Below are 8 films with (11-20) faces with their surface energy and work function. All values come from r2SCAN calculations run in VASP.

```
crystal,crystal structure,film,surface energy (J/m²),work function (eV)
InAg2Au(11-20),P3m1,6.0 Å,0.63,4.298
Al6NiCuPt2(11-20),P3m1,8.3 Å,1.55,4.831
Zr(11-20),hcp,8.0 Å,1.75,3.072
TaNbC2(11-20),R-3m,7.9 Å,3.36,3.817
PdTeSe(11-20),P3m1,7.8 Å,0.68,4.747
ZrB2(11-20),P6/mmm,7.9 Å,3.53,3.967
Al3Cu2(11-20),P-3m1,6.1 Å,1.12,4.660
BaAgF6(11-20),R-3m,3.8 Å,0.24,7.666
```

Sorting by work function roughly reverses the order by surface energy: a larger work function mostly goes with a lower surface energy. Compare Al6NiCuPt2(11-20) and InAg2Au(11-20): the work function of Al6NiCuPt2(11-20) is larger (4.831 eV against 4.298 eV), while its surface energy of 1.55 J/m² is higher than the 0.63 J/m² of InAg2Au(11-20). Of all entries, BaAgF6(11-20) reaches the largest work function with 7.666 eV, while Zr(11-20) stays at 3.072 eV, the smallest value listed.